The following values of effective electron mass and minimum direct gap for 16 crystals that contain gallium are calculated, not measured. The calculations used PBEsol as implemented in ABINIT 10.8.3.

```
crystal	electron mass (mₑ)	minimum direct gap (eV)
Al2GaIn3P6 (P3m1)	0.13	0.79
Ga2CS (R3m)	0.31	1.07
KGaSnO4 (P6_3)	0.37	2.41
Al5GaN6 (P3m1)	0.29	3.43
AlGa2As3 (P6_3mc)	0.05	0.70
Al5GaSb6 (P3m1)	0.08	0.49
ScGaO3 (R32)	0.44	3.92
AlGaBN3 (P3m1)	0.40	3.24
Ga2AsP (P-4m2)	0.07	1.03
Y2GaN3 (Cm)	0.27	1.75
Mg2Ga3InO8 (R-3m)	0.27	2.68
GaInO3 (R3m)	0.12	0.75
Al3Ga2P5 (R3m)	0.34	1.91
AlGa2In2P5 (R3m)	0.10	0.74
Ga4InN5 (I-4)	0.12	1.18
Al3Ga2InN6 (P3m1)	0.24	1.00
```

The largest minimum direct gap here belongs to ScGaO3 (3.92 eV), and the smallest to Al5GaSb6 (0.49 eV). As a rule, though not always, a larger minimum direct gap comes with a larger effective electron mass. The tendency does not hold for Al5GaN6 and KGaSnO4. Although Al5GaN6 has a larger minimum direct gap (3.43 eV, against 2.41 eV for KGaSnO4), its effective electron mass of 0.29 mₑ is smaller than the 0.37 mₑ of KGaSnO4. The 4 crystals that contain oxygen have a mean minimum direct gap of 2.44 eV. For the remainder the mean is 1.44 eV. Not all of these crystals need be possible to make. Calculations like these do not decide that, and some exist only on paper.